Using the unnamed code with r2SCAN, we calculated the density, formation energy and minimum direct gap of 12 crystals that contain aluminium. Here are the numbers.

```json
[
  {"crystal": "AlB2N3", "structure": "R3", "density (g/cm³)": 3.395, "formation energy (eV/atom)": -1.107, "minimum direct gap (eV)": 5.8},
  {"crystal": "ZnAl4As4Se", "structure": "R3m", "density (g/cm³)": 4.009, "formation energy (eV/atom)": -0.672, "minimum direct gap (eV)": 2.1},
  {"crystal": "AlInAsP", "structure": "R3m", "density (g/cm³)": 4.238, "formation energy (eV/atom)": -0.500, "minimum direct gap (eV)": 1.3},
  {"crystal": "Al2GaB3As6", "structure": "P3m1", "density (g/cm³)": 4.616, "formation energy (eV/atom)": -0.093, "minimum direct gap (eV)": 0.4},
  {"crystal": "AlGa2As3", "structure": "Imm2", "density (g/cm³)": 4.748, "formation energy (eV/atom)": -0.513, "minimum direct gap (eV)": 1.5},
  {"crystal": "Al2Ga2Sb3As", "structure": "R3m", "density (g/cm³)": 4.785, "formation energy (eV/atom)": -0.301, "minimum direct gap (eV)": 0.7},
  {"crystal": "YScAl2O6", "structure": "Imm2", "density (g/cm³)": 4.806, "formation energy (eV/atom)": -3.549, "minimum direct gap (eV)": 4.4},
  {"crystal": "Sr3Al2O6", "structure": "I4/mmm", "density (g/cm³)": 4.833, "formation energy (eV/atom)": -3.173, "minimum direct gap (eV)": 2.8},
  {"crystal": "Al2GaInBN5", "structure": "R3m", "density (g/cm³)": 4.951, "formation energy (eV/atom)": -0.729, "minimum direct gap (eV)": 1.5},
  {"crystal": "Sc3AlInN5", "structure": "R3m", "density (g/cm³)": 5.228, "formation energy (eV/atom)": -1.511, "minimum direct gap (eV)": 2.1},
  {"crystal": "AlTlCu2SeS3", "structure": "P1", "density (g/cm³)": 5.269, "formation energy (eV/atom)": -0.614, "minimum direct gap (eV)": 0.3},
  {"crystal": "AlGaAg2O4", "structure": "R-3m", "density (g/cm³)": 6.803, "formation energy (eV/atom)": -1.796, "minimum direct gap (eV)": 2.7}
]
```

The minimum direct gap is largest for AlB2N3 (5.8 eV) and smallest for AlTlCu2SeS3 (0.3 eV). As a rule of thumb for this table, the larger the minimum direct gap, the lower the formation energy, although the trend is not strict. The trend does not hold for AlB2N3 and Sr3Al2O6. The minimum direct gap is 5.8 eV for AlB2N3 and 2.8 eV for Sr3Al2O6, while the formation energy is −1.107 eV/atom for AlB2N3, which is higher than the −3.173 eV/atom of Sr3Al2O6. On average, the minimum direct gap is 1.2 eV for the 5 crystals that contain arsenic and 2.8 eV for all others.